Computed mean nearest-neighbour distance, density of states near the Fermi level, surface energy and work function, films with (010) faces

This table holds mean nearest-neighbour distance, density of states near the Fermi level, surface energy and work function of 8 films with (010) faces, all worked out by calculation in the unnamed code with r2SCAN.

| crystal | crystal structure | film | mean nearest-neighbour distance (Å) | DOS within 0.2 eV of the Fermi level (states/eV per atom) | surface energy (J/m²) | work function (eV) |
|---|---|---|---|---|---|---|
| Ti5Nb(010) | Cm | 4.3 Å | 2.6691 | 1.48 | 2.05 | 3.43 |
| TiTaSi4(010) | Amm2 | 5.3 Å | 2.4767 | 0.60 | 2.04 | 4.68 |
| ZrTiSi4(010) | Amm2 | 9.0 Å | 2.4981 | 0.48 | 2.03 | 4.43 |
| TiAl(010) | C2/m | 13.2 Å | 2.7068 | 0.65 | 2.01 | 3.44 |
| NiPdSi2(010) | Pmc2_1 | 11.9 Å | 2.3262 | 0.43 | 1.90 | 4.29 |
| Sc6As2S(010) | C2/m | 7.4 Å | 2.5971 | 1.06 | 1.42 | 3.17 |
| BaCa5(010) | C2/m | 12.0 Å | 3.9592 | 1.33 | 0.56 | 2.88 |
| Cu2SnTe3(010) | Imm2 | 19.3 Å | 2.5859 | 0.08 | 0.30 | 4.56 |

TiTaSi4(010) has the largest work function in the table, at 4.68 eV, and BaCa5(010) the smallest, at 2.88 eV. A larger work function tends to go with a lower density of states near the Fermi level, though not in every case. One exception: TiTaSi4(010) has a larger work function than NiPdSi2(010), 4.68 eV against 4.29 eV, but a higher density of states near the Fermi level, 0.60 states/eV per atom against 0.43 states/eV per atom.